Computed volume per atom and formation energy for crystals of space group C2

The table below lists the volume per atom and formation energy of 12 crystals of space group C2, calculated with PBEsol in SIESTA. The mean atomic mass requires no calculation, since it is determined by the formula alone.

```
crystal     volume per atom (Å³)  mean atomic mass (u)  formation energy (eV/atom)
BiSbTe2Se                  31.23                   133                     −0.1236
TaNbSb2                    20.93                   129                     −0.0492
TaNbP2                     15.54                    84                     −1.0695
In2Ag2TeS3                 26.29                    84                     −0.3727
Sn3Pb2C5                   17.30                    83                      1.0947
HfSn3Se2S6                 24.26                    74                     −0.6818
In2Cu2TeS3                 22.99                    73                     −0.4340
Hf2Nb4B3C2                 13.03                    71                     −0.6837
BaZn3Pb2O6                 15.85                    70                     −1.5671
Ge3Pb2C5                   14.39                    69                      0.9146
Si3Pb2C5                   13.11                    56                      0.5210
Li4Al3GaO8                 10.79                    19                     −2.5792
```

Crystals with a higher mean atomic mass tend to have a larger volume per atom as well. The comparison of TaNbP2 with In2Cu2TeS3 departs from the trend: the mean atomic mass is 84 u for TaNbP2 and 73 u for In2Cu2TeS3, but the volume per atom is 15.54 Å³ and 22.99 Å³, so TaNbP2 has the smaller value. The volume per atom of In2Ag2TeS3 is 26.29 Å³ and that of Sn3Pb2C5 is 17.30 Å³, a clear difference, even though their mean atomic mass is nearly equal at 84 u and 83 u.